Carbon vacancies and their maximum shift of a host atom, defect formation energy and gap between filled and empty levels

PBEsol calculations performed in the unnamed plane-wave code provide the maximum shift of a host atom, defect formation energy and gap between filled and empty levels of the 8 carbon vacancies collected here.

| crystal | crystal structure | defect | max. shift of a host atom (Å) | defect formation energy (eV) | gap between filled and empty levels (eV) |
|---|---|---|---|---|---|
| K2CO3 | C2/c | C vacancy, cell of 35 atoms | 0.80 | 6.7 | 2.493 |
| CsCuC2 | P4_2/mmc | C vacancy, cell of 31 atoms | 0.59 | 3.9 | 1.041 |
| B4C | R-3m | C vacancy (2-fold site), cell of 59 atoms | 0.26 | 0.5 | 0.325 |
| Si5SnC6 | P3m1 | C vacancy (site 5 of 6), cell of 47 atoms | 0.14 | 3.7 | 0.019 |
| SiC | P6_3mc | C vacancy (site 1 of 2), cell of 71 atoms | 0.04 | 4.1 | 0.000 |
| ZrSiC2 | P3m1 | C vacancy (next to 1 Si and 3 Zr), cell of 31 atoms | 0.14 | 1.0 | 0.000 |
| SnC | P6_3mc | C vacancy (site 1 of 2), cell of 31 atoms | 0.11 | 1.9 | 0.000 |
| ZnCO3 | R-3c | C vacancy, cell of 39 atoms | 0.07 | 9.8 | 0.000 |

Maximum shift of a host atom and gap between filled and empty levels are positively correlated in this set: crystals whose maximum shift of a host atom is larger mostly have a larger gap between filled and empty levels. The 3 crystals that contain silicon have a mean gap between filled and empty levels of 0.006 eV, compared with 0.772 eV for the others.